Using the unnamed code and HSEsol+SOC, we determined the density, volume per atom and density of states near the Fermi level of 7 crystals of three elements. The table summarizes these results.

```
crystal,density (g/cm³),volume per atom (Å³),DOS within 0.2 eV of the Fermi level (states/eV per atom)
ScHfSn (P4/nmm),8.3,22.7,0.41
ScHfSb (P4/nmm),8.6,22.2,0.62
ScHfAl (P4/nmm),6.4,21.6,0.68
Al2CuRu3 (P4/mmm),9.2,12.7,0.78
ZrTaN2 (Pmma),11.4,10.9,0.28
TaNbN2 (Pmma),12.2,10.3,0.12
TaMoN2 (Pmma),12.7,10.0,0.33
```

In general, a larger volume per atom went together with a lower density, although not in every case. Against this tendency, the volume per atom of ScHfSn (22.7 Å³) exceeded that of ScHfAl (21.6 Å³), while the density of ScHfSn, at 8.3 g/cm³, was higher than that of ScHfAl, at 6.4 g/cm³. Density is the mean atomic mass divided by the volume per atom. For ScHfSn, the mean atomic mass of 114.1 u, against 83.5 u for ScHfAl, was large enough to make it the denser crystal even though its volume per atom was larger. Among these crystals, the volume per atom was largest for ScHfSn, with 22.7 Å³, and smallest for TaMoN2, with 10.0 Å³.